**Table of net spin moments per atom for crystals that contain scandium**

This table holds calculated net spin moments per atom for 15 crystals that contain scandium. The method is PBE, and the program is GPAW. The geometries come from an earlier relaxation with PBEsol, not from the method used for the values. The mean atomic mass is read off the formula. It is not an output of the calculations.

| crystal | mean atomic mass (u) | net moment per atom (μB) |
|---|---|---|
| LaScFe4 (F-43m) | 67.9 | 1.13 |
| ScV3As5 (P-62m) | 63.6 | 0.30 |
| ScFeBi2O6 (R3) | 61.5 | 0.50 |
| ScVZn2 (P4/mmm) | 56.7 | 0.39 |
| ScVCu2 (P4/mmm) | 55.7 | 0.39 |
| LaScFeBiO6 (R3) | 54.5 | 0.50 |
| ScInCo6N2 (P4/mmm) | 54.1 | 0.54 |
| Ce2YScO6 (P3m1) | 51.0 | 0.20 |
| ScFe2BiO6 (P4/mmm) | 46.2 | 0.50 |
| Sc2TiBiO6 (R3) | 44.3 | 0.08 |
| ScFeSb2O6 (R3m) | 44.0 | 0.50 |
| LaSc2RuO6 (R3) | 42.6 | 0.10 |
| LuScMn2O6 (P-3m1) | 42.6 | 0.77 |
| YScMn2O6 (P-3m1) | 34.0 | 0.78 |
| ScTi2FeO6 (R3) | 29.3 | 0.30 |

- The net spin moment per atom ranges from 0.08 μB for Sc2TiBiO6 up to 1.13 μB for LaScFe4.
- The mean atomic mass and the net spin moment per atom vary here without any clear connection.
- Sc2TiBiO6 and ScFeSb2O6 have nearly the same mean atomic mass, 44.3 u and 44.0 u, but clearly different net spin moments per atom: 0.08 μB against 0.50 μB.